## Table of band gaps for crystals of space group Pmmm that contain germanium

For 9 crystals of space group Pmmm that contain germanium, the table reports the band gaps as calculated with LAK in VASP. A separate method, PBEsol, supplies the relaxed crystal structures used here. The formula gives the mean atomic mass directly. It is not an outcome of the calculations.

| crystal | mean atomic mass (u) | band gap (eV) |
|---|---|---|
| Hf2SiGe | 114 | 0.000 |
| HfTiSiGe | 82 | 0.000 |
| SiGePb2O8 | 54 | 0.000 |
| SrSiGePbO6 | 49 | 1.380 |
| Ti2SiGe | 49 | 0.000 |
| GeSn3O8 | 46 | 1.857 |
| SiGeSnPbO8 | 46 | 0.908 |
| SiGeSn2O8 | 39 | 2.207 |
| Si3GeO8 | 24 | 5.115 |

In most pairs of crystals, the one with the larger band gap has the lower mean atomic mass. Compared with SiGeSnPbO8, SrSiGePbO6 has a larger band gap (1.380 eV against 0.908 eV) and still a mean atomic mass that is higher (49 u against 46 u). Averaged over the 6 crystals that contain oxygen, the band gap is 1.911 eV. The remaining crystals average 0.000 eV.